## Crystals that contain gallium, minimum direct gap, mean nearest-neighbour distance and density

For 11 crystals that contain gallium, the table gives the minimum direct gap, mean nearest-neighbour distance and density as calculated with r2SCAN in VASP.

```
crystal,structure,minimum direct gap (eV),mean nearest-neighbour distance (Å),density (g/cm³)
Al2GaP3,Imm2,2.2,2.3662,2.9
Ga3Ru,P4_2/mnm,0.9,2.4463,7.3
GaIn3Te4,I422,0.4,3.0188,6.0
Ga2Se3,Pnma,1.7,2.4024,4.8
NaGaSe2,R-3m,1.3,2.7077,4.8
Al2GaSb3,Imm2,1.3,2.6661,4.6
Ga2InP3,Imm2,1.7,2.3877,4.4
AlGaIn2P4,P-4m2,1.8,2.4244,4.1
GaIn3S4,I-42m,0.4,2.5466,4.6
Y2Ga3N5,I4/mmm,0.9,2.0310,6.3
AlGa2Au3O6,C2/m,0.9,1.9807,10.0
```

Crystals with a larger minimum direct gap mostly have a lower density. Ga3Ru and GaIn3S4 run against this tendency. Ga3Ru has the larger minimum direct gap, 0.9 eV against 0.4 eV, but its density, 7.3 g/cm³, is higher than the 4.6 g/cm³ of GaIn3S4. The 3 crystals that contain phosphorus have a mean density of 3.8 g/cm³. The others have a mean of 6.0 g/cm³. The highest density belongs to AlGa2Au3O6 (10.0 g/cm³), the lowest density to Al2GaP3 (2.9 g/cm³).